## The band gap, density, effective hole mass and volume per atom of crystals that contain lithium from calculation

For 7 crystals that contain lithium, the band gap, density, effective hole mass and volume per atom were computed with VASP 6.6.1 using r2SCAN+D3(BJ). The values are collected in the table below.

| crystal | structure | band gap (eV) | density (g/cm³) | hole mass (mₑ) | volume per atom (Å³) |
|---|---|---|---|---|---|
| LiCl | rock salt | 7.60 | 2.2 | 1.14 | 15.940 |
| LiGeBS4 | I-4 | 2.98 | 2.8 | 0.66 | 18.702 |
| Li3AgCl4 | Pm-3m | 2.29 | 3.1 | 0.57 | 18.219 |
| LiNbSe2O7 | Cmcm | 2.75 | 4.2 | 1.06 | 13.166 |
| LiAg3Cl4 | Pm-3m | 1.63 | 4.8 | 0.76 | 20.224 |
| LiSbSe2 | R-3m | 0.85 | 5.3 | 0.66 | 22.474 |
| LiSbTe2 | R-3m | 0.96 | 5.7 | 0.59 | 27.754 |

Where the band gap is larger, the density is usually lower. A comparison of LiNbSe2O7 with Li3AgCl4 runs the other way. With 2.75 eV against 2.29 eV, the band gap of LiNbSe2O7 is larger, while its density, 4.2 g/cm³ against 3.1 g/cm³, is higher.

Averaged over the 3 crystals that contain chlorine, the band gap is 3.84 eV, whereas the others average 1.89 eV. The largest band gap in the table, 7.60 eV, belongs to LiCl, whereas LiSbSe2 has the smallest, 0.85 eV.